Outward shift of the neighbours and maximum shift of a host atom of point defects in crystals that contain selenium from calculation

The table below collects the calculated outward shift of the neighbours and maximum shift of a host atom of 10 point defects in crystals that contain selenium, obtained with Stillinger-Weber in LAMMPS.

```
crystal,crystal structure,defect,mean outward shift of neighbours (Å),max. shift of a host atom (Å)
Mo5Te2Se8,–,"Te-on-Se antisite (site 4 of 8), sheet, cell of 30 atoms",0.0,0.055
Zn3TeSeS,P3m1,"S-on-Se antisite, cell of 24 atoms",-0.1,0.093
ZnCd3Se4,P-43m,"Cd-on-Zn antisite, cell of 32 atoms",0.1,0.110
ZnCd2TeSeS,Pmm2,"Zn-on-Cd antisite (site 1 of 4), cell of 24 atoms",-0.1,0.114
Zn6Cd2SeS7,P3m1,"Zn vacancy (site 3 of 6), cell of 47 atoms",-0.3,0.355
Zn2TeSe,P3m1,"Zn vacancy (next to 1 Se and 3 Te), +3% biaxial strain in the (0001) plane, cell of 35 atoms",-0.2,0.377
Cd3HgTe2SeS,Cm,"Hg vacancy, cell of 31 atoms",-0.1,0.420
Zn3Cd2Se4S,R3m,"Cd vacancy (next to 4 Se), cell of 29 atoms",-0.3,0.423
Zn4Te3Se,R3m,"Zn vacancy (site 1 of 4), cell of 31 atoms",-0.4,0.433
ZnCd3Se3S,R3m,"Cd vacancy, cell of 31 atoms",-0.3,0.475
```

Where the maximum shift of a host atom is larger, the outward shift of the neighbours is usually smaller. One exception is the Hg vacancy in Cd3HgTe2SeS: its maximum shift of a host atom is larger than that of the Zn vacancy in Zn6Cd2SeS7 (0.420 Å against 0.355 Å), yet its outward shift of the neighbours, -0.1 Å, is larger than that of the Zn vacancy in Zn6Cd2SeS7, -0.3 Å. With 0.475 Å, the Cd vacancy in ZnCd3Se3S has the largest maximum shift of a host atom in the table, and the Te-on-Se antisite in Mo5Te2Se8 has the smallest, at 0.055 Å.